The table below lists the transverse speed of sound, elastic constant C44 and Young's modulus of 11 crystals of space group P-3m1 that contain tin, calculated with PET-OMat-S in UPET 0.3.1.

```
crystal,transverse speed of sound (km/s),C44 (GPa),Young's modulus (GPa)
CoPdSn2,2.2,72.9,112.2
CoCuSn2,2.1,51.6,94.1
AuPd5Sn6,1.5,46.1,57.9
CdNiSn2,1.9,28.8,74.1
Sn3SeS2,2.1,41.1,62.3
SnPb2Se3,1.8,37.4,58.7
InCuSn2,1.3,17.4,34.2
CuPdSn2,1.6,43.7,58.8
AuRhSn2,1.8,40.4,92.2
HgSn2Se3,0.9,2.7,16.9
CoAuSn2,1.9,47.6,98.8
```

The highest transverse speed of sound in the table belongs to CoPdSn2 and the lowest transverse speed of sound to HgSn2Se3. The Young's modulus and the transverse speed of sound tend to move together in this table, although not every pair of crystals follows the pattern. AuRhSn2 and Sn3SeS2 go against this tendency. The Young's modulus is 92.2 GPa for AuRhSn2 and 62.3 GPa for Sn3SeS2, so it is higher for AuRhSn2, but the transverse speed of sound of AuRhSn2 is lower: 1.8 km/s compared with 2.1 km/s.